I used MACE 0.3.16 with MACE-MPA-0+D3(BJ) to calculate the defect formation energy and outward shift of the neighbours of 9 point defects in crystals that contain yttrium, and the table lists the results.

| crystal | crystal structure | defect | defect formation energy (eV) | mean outward shift of neighbours (Å) |
|---|---|---|---|---|
| YGaIn2N4 | Cm | Ga-on-Y antisite, cell of 32 atoms | 1.906 | −0.212 |
| Y2GaInN4 | R-3m | In-on-Ga antisite, cell of 32 atoms | 0.378 | 0.067 |
| YScAlInN4 | P2/m | Y-on-Sc antisite, cell of 32 atoms | 0.951 | 0.074 |
| LaYAl2O6 | R32 | O vacancy (5-fold site), cell of 39 atoms | 6.697 | 0.078 |
| Y2Sc3AlN6 | C2/m | Sc vacancy (site 2 of 2), cell of 35 atoms | 8.138 | 0.127 |
| Y2Sc2AlN5 | R3m | Y vacancy (site 1 of 2), cell of 29 atoms | 7.355 | 0.151 |
| YInO3 | R32 | Y vacancy, cell of 29 atoms | 12.965 | 0.234 |
| YTaO4 | P2/c | Y vacancy, cell of 23 atoms | 13.241 | 0.256 |
| YScNb2O8 | P2 | Y-on-Nb antisite (6-fold site), cell of 24 atoms | 2.232 | 0.263 |

Of the crystals in the table, the Y vacancy in YTaO4 has the highest defect formation energy (13.241 eV) and the In-on-Ga antisite in Y2GaInN4 the lowest (0.378 eV). As a tendency, the outward shift of the neighbours and the defect formation energy rise together: the crystals whose outward shift of the neighbours is larger are mostly those whose defect formation energy is higher.

The tendency does not hold for the Y-on-Nb antisite in YScNb2O8 and the Sc vacancy in Y2Sc3AlN6. The outward shift of the neighbours is 0.263 Å for the Y-on-Nb antisite in YScNb2O8 and 0.127 Å for the Sc vacancy in Y2Sc3AlN6, so it is larger for the Y-on-Nb antisite in YScNb2O8, whereas the defect formation energy of the Y-on-Nb antisite in YScNb2O8 (2.232 eV) is lower than that of the Sc vacancy in Y2Sc3AlN6 (8.138 eV). Of the crystals in the table, 4 contain oxygen. Their mean defect formation energy is 8.784 eV, compared with 3.746 eV for the remaining ones. The energies listed are those of neutral defects, where atoms are exchanged with the pure elements.